# Computed minimum direct gaps for crystals that contain tellurium

This table holds minimum direct gaps for 10 crystals that contain tellurium. The calculations used HSE06@PBE as implemented in GPAW 26.7.0. Geometries were taken from an earlier relaxation with LDA. The mean atomic mass is not a calculated result. It follows from the formula.

| crystal | structure | minimum direct gap (eV) | mean atomic mass (u) |
|---|---|---|---|
| GeSnTe2 | Cm | 0.5 | 111.6 |
| Pb3TeSe2 | C2/m | 0.5 | 151.2 |
| Na4Ag4TeSe2S | I4mm | 1.1 | 70.1 |
| MgSnTeS | R3m | 1.2 | 75.7 |
| CdTe | zinc blende | 1.6 | 120.0 |
| Zn3BeCd4Te8 | Pm | 2.0 | 104.7 |
| AlAgTe2 | I-42d | 2.1 | 97.5 |
| Na2TeH2O | Pm | 2.7 | 31.9 |
| Zr2TeSO2 | P2_1 | 3.1 | 62.4 |
| K2TeCl6 | Fm-3m | 3.4 | 46.5 |

Where the minimum direct gap is larger, the mean atomic mass is usually lower. The trend fails for Zn3BeCd4Te8 and Na4Ag4TeSe2S. Zn3BeCd4Te8 has the larger minimum direct gap of the two, 2.0 eV against 1.1 eV. Still, its mean atomic mass is higher, at 104.7 u against 70.1 u.